# Computed Debye temperature, Young's modulus, longitudinal speed of sound and mean nearest-neighbour distance for crystals that contain cadmium

For 13 crystals that contain cadmium, the Debye temperature, Young's modulus, longitudinal speed of sound and mean nearest-neighbour distance have been calculated with Stillinger-Weber, using LAMMPS 22 Jul 2025. The results are collected in the table below.

```json
[
  {"crystal": "Cd3HgTe2Se2 (Pmm2)", "elastic Debye temperature (K)": 196.26, "Young's modulus (GPa)": 57, "longitudinal speed of sound (km/s)": 3.45, "mean nearest-neighbour distance (Å)": 2.6968},
  {"crystal": "Zn2Cd3Hg3Se8 (Cmm2)", "elastic Debye temperature (K)": 220.19, "Young's modulus (GPa)": 67, "longitudinal speed of sound (km/s)": 3.70, "mean nearest-neighbour distance (Å)": 2.5370},
  {"crystal": "ZnCdHg4S6 (Cm)", "elastic Debye temperature (K)": 227.86, "Young's modulus (GPa)": 70, "longitudinal speed of sound (km/s)": 3.90, "mean nearest-neighbour distance (Å)": 2.4567},
  {"crystal": "Cd6TeSe5 (P3m1)", "elastic Debye temperature (K)": 238.73, "Young's modulus (GPa)": 71, "longitudinal speed of sound (km/s)": 3.91, "mean nearest-neighbour distance (Å)": 2.6302},
  {"crystal": "Cd4TeSe2S (P-42m)", "elastic Debye temperature (K)": 248.47, "Young's modulus (GPa)": 74, "longitudinal speed of sound (km/s)": 4.04, "mean nearest-neighbour distance (Å)": 2.6052},
  {"crystal": "Zn2Cd4Te3S3 (C2)", "elastic Debye temperature (K)": 253.73, "Young's modulus (GPa)": 73, "longitudinal speed of sound (km/s)": 4.25, "mean nearest-neighbour distance (Å)": 2.5313},
  {"crystal": "Cd2HgSeS2 (Imm2)", "elastic Debye temperature (K)": 257.47, "Young's modulus (GPa)": 82, "longitudinal speed of sound (km/s)": 4.10, "mean nearest-neighbour distance (Å)": 2.5461},
  {"crystal": "CdHgS2 (Pmn2_1)", "elastic Debye temperature (K)": 258.23, "Young's modulus (GPa)": 83, "longitudinal speed of sound (km/s)": 4.15, "mean nearest-neighbour distance (Å)": 2.5293},
  {"crystal": "ZnCd2Se3 (Imm2)", "elastic Debye temperature (K)": 259.75, "Young's modulus (GPa)": 77, "longitudinal speed of sound (km/s)": 4.17, "mean nearest-neighbour distance (Å)": 2.5165},
  {"crystal": "Cd5TeSe2S2 (Imm2)", "elastic Debye temperature (K)": 261.41, "Young's modulus (GPa)": 79, "longitudinal speed of sound (km/s)": 4.17, "mean nearest-neighbour distance (Å)": 2.5788},
  {"crystal": "Zn3CdTe2SeS (Amm2)", "elastic Debye temperature (K)": 264.81, "Young's modulus (GPa)": 78, "longitudinal speed of sound (km/s)": 4.47, "mean nearest-neighbour distance (Å)": 2.4968},
  {"crystal": "Zn3Cd2Te2S3 (R3m)", "elastic Debye temperature (K)": 289.76, "Young's modulus (GPa)": 87, "longitudinal speed of sound (km/s)": 4.92, "mean nearest-neighbour distance (Å)": 2.4638},
  {"crystal": "Cd5HgSeS5 (P31m)", "elastic Debye temperature (K)": 291.06, "Young's modulus (GPa)": 91, "longitudinal speed of sound (km/s)": 4.47, "mean nearest-neighbour distance (Å)": 2.5343}
]
```

Crystals with a higher Debye temperature tend to have a higher Young's modulus as well, although the relation is not strict. Zn3CdTe2SeS and CdHgS2 form an exception: the higher Debye temperature belongs to Zn3CdTe2SeS (264.81 K, compared with 258.23 K), whereas its Young's modulus (78 GPa) is lower than that of CdHgS2 (83 GPa). A distinction can be drawn between the 9 crystals that contain sulfur, with a mean Young's modulus of 80 GPa, and the rest, with 68 GPa.